**Table of volume per atom and minimum optical phonon frequency for crystals that contain selenium**

I calculated the volume per atom and minimum optical phonon frequency of 14 crystals that contain selenium with PET-MAD-S 1.6+D3(BJ), using UPET, and collected the results in the table below. The mean atomic mass follows from the chemical formula alone, so it is not a computed result.

| crystal | structure | volume per atom (Å³) | min. optical phonon at Γ (cm⁻¹) | mean atomic mass (u) |
|---|---|---|---|---|
| Bi4Se3SI4 | Pm | 32.6 | 24.9 | 134.37 |
| Hg3SeS2 | P3m1 | 26.8 | 14.4 | 124.14 |
| BiSb3Te3Se3 | Cm | 30.3 | 37.1 | 119.40 |
| BiSb3Te2Se4 | Pm | 29.3 | 38.0 | 114.53 |
| Mo2Te3Se | P3m1 | 24.2 | 25.9 | 108.95 |
| In4Te2SeS | Pm | 31.2 | 36.7 | 103.19 |
| La2Se2S | P-6m2 | 34.3 | -70.4 | 93.56 |
| Mo2TeSe3 | Pmc2_1 | 21.9 | 24.9 | 92.74 |
| Y2TeSe2 | I-4m2 | 33.6 | 22.6 | 92.67 |
| Ga4TeSe3 | P3m1 | 25.8 | 18.6 | 80.43 |
| Cu2WSe2S2 | Fmm2 | 22.2 | 76.4 | 76.14 |
| MgZnSe2 | P-6m2 | 23.0 | -96.9 | 61.91 |
| AlSe | P-6m2 | 24.9 | 28.0 | 52.98 |
| K2Se | antifluorite | 36.5 | 124.1 | 52.39 |

The mean atomic mass and the minimum optical phonon frequency appear unrelated in this set of crystals. I list imaginary phonon frequencies as negative numbers. Where one appears, the structure is not stable in the form given.